**Band gap, ionisation energy and electron affinity for a set of films that contain scandium**

Unnamed-code calculations with PBEsol gave the band gap, ionisation energy and electron affinity of the 7 films that contain scandium in the table.

| crystal | crystal structure | film | band gap (eV) | ionisation energy (eV) | electron affinity (eV) |
|---|---|---|---|---|---|
| ScN(110) | zinc blende | 8.6 Å | 1.454 | 3.6 | 2.13 |
| YScInN3(110) | I4mm | 7.0 Å | 0.873 | 3.7 | 2.88 |
| YScN2(010) | C2/m | 5.0 Å | 0.234 | 3.1 | 2.90 |
| ScInN2(010) | Cm | 3.5 Å | 1.357 | 4.4 | 3.01 |
| Sc2InN3(10-10) | P-3m1 | 11.2 Å | 0.333 | 3.7 | 3.41 |
| Sc2GeTe3Se(010) | Imm2 | 14.5 Å | 0.254 | 4.6 | 4.30 |
| ScTaO4(100) | Cmmm | 13.3 Å | 0.944 | 6.8 | 5.82 |

Sorting by ionisation energy roughly sorts by electron affinity as well, with larger electron affinities mostly among crystals of higher ionisation energy. An exception: ScN(110) has a higher ionisation energy than YScN2(010) (3.6 eV against 3.1 eV), yet its electron affinity is smaller (2.13 eV against 2.90 eV).